## Results for tellurium-doped crystals that contain chlorine: substitution energy, maximum atomic spin moment and maximum gap near the Fermi level

What follows is a table of 10 tellurium-doped crystals that contain chlorine together with their substitution energy, maximum atomic spin moment and maximum gap near the Fermi level, each value calculated with PBEsol in VASP.

| crystal | crystal structure | defect | substitution energy (eV) | max. spin moment of an atom (μB) | max. gap near the Fermi level (eV) |
|---|---|---|---|---|---|
| CsCl | rock salt | Te-doped, cell of 32 atoms | 3.7 | 0.42 | 3.258 |
| Mg4AsCl5 | P-62m | Te-doped, cell of 30 atoms | 3.1 | 0.42 | 1.672 |
| NaCl | Immm | Te-doped, +0.75% biaxial strain in the (110) plane, cell of 32 atoms | 4.1 | 0.42 | 3.042 |
| Cs2BrCl | P4/mmm | Te-doped, +1.2% biaxial strain in the (001) plane, cell of 32 atoms | 3.3 | 0.40 | 3.295 |
| CaCl2 | Pnnm | Te-doped, cell of 24 atoms | 3.6 | 0.43 | 2.918 |
| Li3ClO | Pm-3m | Te-doped, cell of 40 atoms | 3.8 | 0.26 | 3.794 |
| Cs6Cl4O | R-3c | Te-doped, cell of 44 atoms | 3.0 | 0.18 | 2.291 |
| Cs2ReCl6 | Fm-3m | Te-doped, cell of 36 atoms | 2.5 | 2.28 | 0.515 |
| Sr2CrClO4 | Pbcm | Te-doped, cell of 32 atoms | 2.8 | 0.74 | 0.342 |
| Cs2LiInCl4 | P4mm | Te-doped, cell of 32 atoms | 3.8 | 0.42 | 2.284 |

For most pairs of crystals in the table, the one whose substitution energy is higher also has the larger maximum gap near the Fermi level. A counterexample appears with Te-doped Cs2LiInCl4 and Te-doped Cs2BrCl: with 3.8 eV against 3.3 eV, Te-doped Cs2LiInCl4 has the higher substitution energy, and still its maximum gap near the Fermi level is smaller, at 2.284 eV compared with 3.295 eV. The defects are neutral, and their energies refer to atoms exchanged with the pure elements.